### Worked example: the band gaps of crystals that contain boron

For 9 crystals that contain boron, the band gaps were computed with r2SCAN. The program used was the unnamed code. The table summarises the results. It should be mentioned that the crystal structures were taken from an earlier relaxation with rVV10. The mean atomic mass is included for comparison. It is fixed by the formula and is not a computed result.

| crystal | structure | band gap (eV) | mean atomic mass (u) |
|---|---|---|---|
| AlB3N4 | C2/m | 3.20 | 14 |
| Al2BN3 | Amm2 | 2.99 | 18 |
| Al5BN6 | P-62m | 2.68 | 19 |
| AlB2P3 | Amm2 | 1.07 | 24 |
| AlB2SbN2 | Cm | 0.45 | 33 |
| AlB3Sb4 | Amm2 | 0.18 | 68 |
| AlB3Sb4 | C2/m | 0.00 | 68 |
| AlB3P4 | C2/m | 0.00 | 23 |
| AlB3As4 | C2/m | 0.00 | 45 |

If we separate the 4 crystals that contain nitrogen from the rest, we find an average band gap of 2.33 eV for this group and 0.25 eV for the remaining crystals. When we compare band gap and mean atomic mass, we find that they tend to move in opposite directions: a larger band gap mostly goes with a lower mean atomic mass. The trend does not hold for AlB2SbN2 and AlB3P4. Although the band gap of AlB2SbN2 is larger (0.45 eV compared with 0.00 eV), its mean atomic mass of 33 u is higher than the 23 u of AlB3P4.